### Effective hole mass, effective electron mass and band gap for a set of crystals of space group P3m1

For this report I calculated the effective hole mass, effective electron mass and band gap of 6 crystals of space group P3m1, using LAK in VASP, and the results are gathered in the table below. The crystal structures had already been relaxed with LDA before these calculations were done.

```
crystal     hole mass (mₑ)  electron mass (mₑ)  band gap (eV)
Zn5HgTe6              0.30                 0.1            1.3
Ga7InSb8              0.15                 0.1            0.3
Zn5HgSe6              0.45                 0.1            1.3
Zn2TeSe               0.31                 0.2            1.4
Al3Ga3Sb5P            0.17                 0.2            0.6
Zn5HgS6               0.67                 0.3            1.9
```

The band gap is largest for Zn5HgS6, at 1.9 eV, and smallest for Ga7InSb8, at 0.3 eV. There is a general tendency for the effective hole mass to be larger where the band gap is larger. Zn2TeSe goes against this. Its band gap is larger than that of Zn5HgSe6 (1.4 eV against 1.3 eV), yet its effective hole mass is smaller (0.31 mₑ against 0.45 mₑ).